### Calculated outward shift of the neighbours and maximum atomic spin moment: point defects in crystals that contain zinc

Here you find 9 point defects in crystals that contain zinc. For each of them, the outward shift of the neighbours and maximum atomic spin moment were calculated with PBEsol in VASP, and the table shows the results.

```
crystal    crystal structure                                      defect  mean outward shift of neighbours (Å)  max. spin moment of an atom (μB)
ZnCO3                   R-3c          Zn-on-C antisite, cell of 40 atoms                                  0.47                               0.3
MgZnO2                  P3m1                Mg vacancy, cell of 35 atoms                                  0.22                               0.2
Mg2ZnCuO4              P-6m2                Zn vacancy, cell of 31 atoms                                  0.14                               0.5
MgZnCdO3                  Cm  Cd vacancy (site 1 of 2), cell of 35 atoms                                  0.12                               0.3
Zn2GeSnO6                 R3         Zn-on-Ge antisite, cell of 40 atoms                                  0.11                               0.1
MgZnGe2O6                 R3                Mg vacancy, cell of 39 atoms                                  0.07                               0.2
ZnGa4CdO8              F-43m         Zn-on-Ga antisite, cell of 28 atoms                                  0.06                               0.1
Mg3ZnF8                 Immm   F vacancy (site 1 of 3), cell of 35 atoms                                  0.03                               0.0
ZnTe             zinc blende                Zn vacancy, cell of 31 atoms                                 −0.21                               0.0
```

With 0.47 Å, the outward shift of the neighbours of the Zn-on-C antisite in ZnCO3 is the largest in this table. The outward shift of the neighbours of the Zn vacancy in ZnTe, −0.21 Å, is the smallest. On the whole, the outward shift of the neighbours rises with the maximum atomic spin moment: where the maximum atomic spin moment is larger, the outward shift of the neighbours is mostly larger too. Not every pair fits. Take the Cd vacancy in MgZnCdO3 (maximum atomic spin moment 0.3 μB, outward shift of the neighbours 0.12 Å) and the Mg vacancy in MgZnO2 (maximum atomic spin moment 0.2 μB, outward shift of the neighbours 0.22 Å): the Cd vacancy in MgZnCdO3 has the larger maximum atomic spin moment, yet its outward shift of the neighbours is smaller.